### Results for hydrogen interstitials in crystals that contain oxygen: gap between filled and empty levels and maximum atomic spin moment

Below are 15 hydrogen interstitials in crystals that contain oxygen with their gap between filled and empty levels and maximum atomic spin moment, each calculated with PBEsol using Quantum ESPRESSO 7.5.

| crystal | crystal structure | defect | gap between filled and empty levels (eV) | max. spin moment of an atom (μB) |
|---|---|---|---|---|
| Al2O3 | R-3c | H interstitial, cell of 41 atoms | 1.75 | 0.52 |
| MgO | rock salt | H interstitial, cell of 33 atoms | 0.93 | 0.40 |
| MgH4C4O4 | C2 | H interstitial, cell of 27 atoms | 0.87 | 0.14 |
| Na3Cr3GeO8 | P2/m | H interstitial, cell of 31 atoms | 0.64 | 2.61 |
| Cr2O3 | R-3c | H interstitial, cell of 41 atoms | 0.26 | 2.42 |
| AgCNO | R3m | H interstitial, cell of 33 atoms | 0.24 | 0.27 |
| Sr2Zr7O16 | R-3 | H interstitial, cell of 26 atoms | 0.22 | 0.06 |
| BaTiO3 | P4mm | H interstitial, cell of 41 atoms | 0.12 | 0.48 |
| LiMnO2 | Fddd | H interstitial, cell of 33 atoms | 0.09 | 3.58 |
| HfTiO4 | P2_1/m | H interstitial, cell of 25 atoms | 0.07 | 0.33 |
| WO3 | ReO3 type | H interstitial, cell of 33 atoms | 0.02 | 0.77 |
| Hf3TiO8 | I-42m | H interstitial, cell of 25 atoms | 0.02 | 0.39 |
| TiSi3O8 | C2/m | H interstitial, cell of 37 atoms | 0.00 | 0.25 |
| YVO4 | I4_1/amd | H interstitial, cell of 37 atoms | 0.00 | 0.46 |
| Y2O3 | P-3m1 | H interstitial, cell of 31 atoms | 0.00 | 0.06 |

In these crystals, the maximum atomic spin moment does not follow the gap between filled and empty levels in any clear way.